For 7 sheets that contain sulfur, the band gap, ionisation energy and electron affinity were calculated with rVV10 in VASP and are given in the table. The structures were not relaxed with the method used here but with PBE+D3(BJ).

| crystal | form | band gap (eV) | ionisation energy (eV) | electron affinity (eV) |
|---|---|---|---|---|
| Hf3SeS5 | 2 layers | 0.87 | 6.13 | 5.256 |
| Sn3Se2S4 | 2 layers | 0.80 | 6.18 | 5.381 |
| Hf2SeS3 | 2 layers | 0.76 | 6.04 | 5.283 |
| MoS2 | single layer | 1.80 | 6.03 | 4.228 |
| GaInSeS | single layer | 1.22 | 5.93 | 4.709 |
| TiS2 | 3 layers | 0.00 | 6.37 | 6.235 |
| SiSn3S8 | 2 layers | 1.16 | 6.64 | 5.486 |

Of all entries, MoS2 has the largest band gap (1.80 eV) and TiS2 the smallest band gap (0.00 eV). Most crystals with a larger band gap show a smaller electron affinity. SiSn3S8 and Hf2SeS3 are one exception to this tendency: SiSn3S8 has the larger band gap (1.16 eV against 0.76 eV), yet its electron affinity is larger (5.486 eV against 5.283 eV).